# Crystals that contain scandium: minimum direct gap and effective electron mass

For 12 crystals that contain scandium, we calculated the minimum direct gap and effective electron mass with rev-vdW-DF2 in CP2K, and the results are listed in the table. The structures used here had already been relaxed with another method, PBEsol.

| crystal | minimum direct gap (eV) | electron mass (mₑ) |
|---|---|---|
| YScNb2O8 (P2) | 3.498 | 2.15 |
| YSc2InN4 (P2/m) | 0.768 | 0.28 |
| Sc4InN5 (I4/m) | 1.486 | 0.56 |
| YSc2In2N5 (Immm) | 1.159 | 0.32 |
| Ba2ScNbO6 (Pmm2) | 1.385 | 0.92 |
| YSc2Al2N5 (Immm) | 0.800 | 0.32 |
| YScAlN3 (P3m1) | 2.566 | 0.33 |
| ScGaO3 (Cm) | 2.898 | 0.41 |
| Sc2InBN4 (P2/m) | 1.210 | 0.29 |
| Sc2AlGa2N5 (R3m) | 1.347 | 0.36 |
| ScAlP2 (P3m1) | 1.780 | 0.77 |
| Sc3In2N5 (C2/m) | 1.364 | 0.52 |

In most cases, going to a crystal with a larger effective electron mass also brings a larger minimum direct gap. A counterexample is Ba2ScNbO6, which has a larger effective electron mass than ScGaO3 (0.92 mₑ against 0.41 mₑ) and still a minimum direct gap that is smaller (1.385 eV against 2.898 eV).

The 3 crystals that contain oxygen have a mean minimum direct gap of 2.594 eV. For the others the mean is 1.387 eV. Of all the crystals listed, YScNb2O8 has the largest minimum direct gap (3.498 eV) and YSc2InN4 the smallest (0.768 eV).